For 9 crystals of four elements I calculated the net spin moment per atom and degree of spin polarisation near the Fermi level with WC, using FLEUR, and collected the results in the table below. Before these calculations, the structures had been relaxed with a different method, PBE. The mean atomic mass is listed for reference. It is fixed by the composition, not computed.

```
crystal,structure,mean atomic mass (u),net moment per atom (μB),degree of spin polarisation (%)
Mn2NiAuBi2,R3m,130.6,1.5,47
Co2NiPdPt2,C2/m,112.2,0.9,58
MnFeCo3Pt3,P4mm,109.1,1.5,35
Nb3CoAgMo3,R3,91.7,0.2,10
MnFeCo3Pd3,P4mm,75.9,1.6,62
MnFeCo3Ni3,P4mm,58.0,1.5,21
Sc2V2SiGe,P4mm,48.8,0.1,4
Zr3VCN3,Amm2,47.3,0.1,9
LiScFe2O4,P4/mmm,28.4,0.7,59
```

The degree of spin polarisation near the Fermi level ranges from 4 % for Sc2V2SiGe up to 62 % for MnFeCo3Pd3. As a rough rule, crystals with a larger net spin moment per atom here also tend to have a higher degree of spin polarisation near the Fermi level, though not in every case. For MnFeCo3Pt3 and LiScFe2O4, the net spin moment per atom is 1.5 μB and 0.7 μB, and the degree of spin polarisation near the Fermi level is 35 % and 59 %. Here the crystal with the larger net spin moment per atom has the lower degree of spin polarisation near the Fermi level, against the tendency.

A word of caution: this kind of calculation says nothing about whether each crystal can actually be made, and some are known only on paper.